The effective hole mass, effective electron mass and band gap of 8 crystals that contain aluminium were calculated with r2SCAN in VASP 6.6.1, and the results are collected in the following table. Prior to these calculations, all structures were relaxed with LDA. The mean atomic mass is included for reference. It is derived from the formula rather than from the calculations. These calculations say nothing about whether all of the crystals can be made, and some exist only on paper.

```
crystal	structure	hole mass (mₑ)	electron mass (mₑ)	band gap (eV)	mean atomic mass (u)
Al2O3	C2/m	3.76	0.40	5.635	20.4
AlPO4	C222_1	2.32	0.54	6.379	20.3
AlIn3O6	R3	2.23	0.25	2.600	46.7
TaMnAlCo	F-43m	0.66	1.03	0.472	80.5
YScAl2N4	P2/m	0.48	0.36	1.020	30.5
Al4GaIn3As8	Amm2	0.19	0.11	1.490	70.1
Al3Ga2In3As8	Pm	0.17	0.09	1.277	72.8
AlGa4In3As8	Pm	0.13	0.06	0.849	78.1
```

Effective hole mass and effective electron mass are positively correlated in this set: crystals whose effective hole mass is larger mostly have a larger effective electron mass. Compared with TaMnAlCo, Al2O3 combines a larger effective hole mass (3.76 mₑ versus 0.66 mₑ) with a smaller effective electron mass (0.40 mₑ versus 1.03 mₑ), contrary to the tendency stated above.

No crystal in the table exceeds the effective electron mass of TaMnAlCo (1.03 mₑ), and none falls below that of AlGa4In3As8 (0.06 mₑ). For the crystals that contain indium, 4 in number, the effective electron mass averages 0.13 mₑ. The others average 0.58 mₑ.